Each row holds one of 13 point defects in crystals that contain zinc. The columns give the maximum atomic spin moment and maximum gap near the Fermi level, calculated with r2SCAN+D3(BJ)-ATM in the unnamed plane-wave code. Atomic positions and cells were relaxed beforehand with r2SCAN.

| crystal | crystal structure | defect | max. spin moment of an atom (μB) | max. gap near the Fermi level (eV) |
|---|---|---|---|---|
| Ti2ZnCdO6 | R3 | Zn vacancy, cell of 39 atoms | 0.1 | 3.51 |
| ZnN6 | C2 | Ag interstitial, cell of 29 atoms | 0.1 | 1.59 |
| MgZnO2 | Cm | Zn vacancy (site 1 of 4), cell of 31 atoms | 0.5 | 2.24 |
| Mg2ZnO3 | P-3m1 | Cu-doped, cell of 36 atoms | 0.7 | 1.01 |
| InGaZnO4 | R3m | Na-doped, cell of 49 atoms | 0.2 | 2.01 |
| ZnGeN2 | Pna2_1 | Au-doped, cell of 32 atoms | 0.3 | 1.00 |
| Mg2Zn3O5 | Imm2 | Ag-doped, cell of 30 atoms | 0.3 | 1.28 |
| Zn2CdS3 | I-4m2 | As-doped, cell of 30 atoms | 0.3 | 1.24 |
| MgZnGe2O6 | R3 | N-doped, cell of 40 atoms | 0.6 | 1.83 |
| ZnAg2SiTe4 | I-4 | I-doped, cell of 40 atoms | 0.3 | 0.42 |
| ZnWO4 | P2/c | 12.5% N | 0.6 | 1.21 |
| ZnCd6Se3S4 | R3m | Sb-doped, cell of 42 atoms | 0.3 | 0.53 |
| Sr2ZnMoO6 | I4/m | Sr vacancy, cell of 29 atoms | 0.4 | 2.35 |

The maximum gap near the Fermi level varies without a clear pattern when the crystals are compared by maximum atomic spin moment. The maximum gap near the Fermi level ranges from 0.42 eV for I-doped ZnAg2SiTe4 to 3.51 eV for the Zn vacancy in Ti2ZnCdO6.